# Table of density and lattice parameter b: crystals of space group P2_1

Calculations with SCAN in VASP 6.6.1 give the density and lattice parameter b of the 6 crystals of space group P2_1 collected in the table.

| crystal | density (g/cm³) | b (Å) |
|---|---|---|
| LuNbO4 | 7.916 | 5.1446 |
| Al2NiPt | 9.785 | 4.7323 |
| SiGe5 | 5.300 | 5.8936 |
| LuTaO4 | 10.088 | 5.1456 |
| Ge5Pb | 6.794 | 6.1555 |
| GeSn | 6.158 | 6.3888 |

By and large, the density falls as the lattice parameter b rises in this table, so that a larger lattice parameter b usually means a lower density. The tendency has exceptions. One is LuTaO4, which has a larger lattice parameter b than LuNbO4 (5.1456 Å against 5.1446 Å) but a density of 10.088 g/cm³, higher than the 7.916 g/cm³ of LuNbO4. LuNbO4 and LuTaO4 have nearly the same lattice parameter b (5.1446 Å and 5.1456 Å), but clearly different density (7.916 g/cm³ and 10.088 g/cm³). The 3 crystals that contain germanium have a mean density of 6.084 g/cm³, the others one of 9.263 g/cm³. Looking down the column for density, we find the highest value for LuTaO4 (10.088 g/cm³) and the lowest for SiGe5 (5.300 g/cm³).